### Computed band gap, effective electron mass, formation energy and effective hole mass for crystals of 5 elements

Calculated values of the band gap, effective electron mass, formation energy and effective hole mass are reported here for 15 crystals of 5 elements. All calculations used LDA as implemented in the unnamed code.

```
crystal         structure  band gap (eV)  electron mass (mₑ)  formation energy (eV/atom)  hole mass (mₑ)
RbLiTaNbO6            R3m           2.39                0.68                       -2.85            1.56
Na2Li2TaNb3O12         R3           3.18                1.24                       -2.87            2.43
ScAlGaInO6             R3           3.31                0.36                       -2.80            1.63
Mg2ZnCd2HgTe6          C2           0.90                0.08                       -0.48            0.19
LaZrAlPbO6          F-43m           3.05                0.68                       -3.16            0.82
Cs2Pb2I2BrCl3        Pmmm           1.09                0.14                       -1.49            0.12
ScAlGaInO6             Cm           2.57                0.35                       -2.73            2.24
LaAlSnPbO6          F-43m           3.33                0.67                       -2.63            1.07
LaNbSiGeO8          I-4m2           2.56                2.56                       -2.85            1.18
LaHfAlPbO6          F-43m           3.11                0.67                       -3.19            0.85
CsLiTaNbO6            R3m           2.52                0.84                       -2.75            1.62
Zn2Cd4Te4SeS           C2           0.51                0.06                       -0.44            0.14
Cs2Pb2IBr2Cl3        Pmm2           1.40                0.25                       -1.53            0.20
YNbSiGeS8           I-4m2           0.53                0.27                       -0.94            1.04
Mg2CdHg2Te3S2          Cm           0.33                0.07                       -0.57            0.45
```

In general, the band gap is smaller where the formation energy is higher, although the trend is not strict. The tendency does not hold for LaAlSnPbO6 compared with RbLiTaNbO6. Although the formation energy of LaAlSnPbO6 is higher, -2.63 eV/atom as opposed to -2.85 eV/atom, its band gap of 3.33 eV is larger than the 2.39 eV of RbLiTaNbO6. Of the crystals listed, 9 contain oxygen. Their mean band gap is 2.89 eV, while that of the others is 0.79 eV. Among the crystals listed, LaAlSnPbO6 has the largest band gap (3.33 eV) and Mg2CdHg2Te3S2 the smallest (0.33 eV).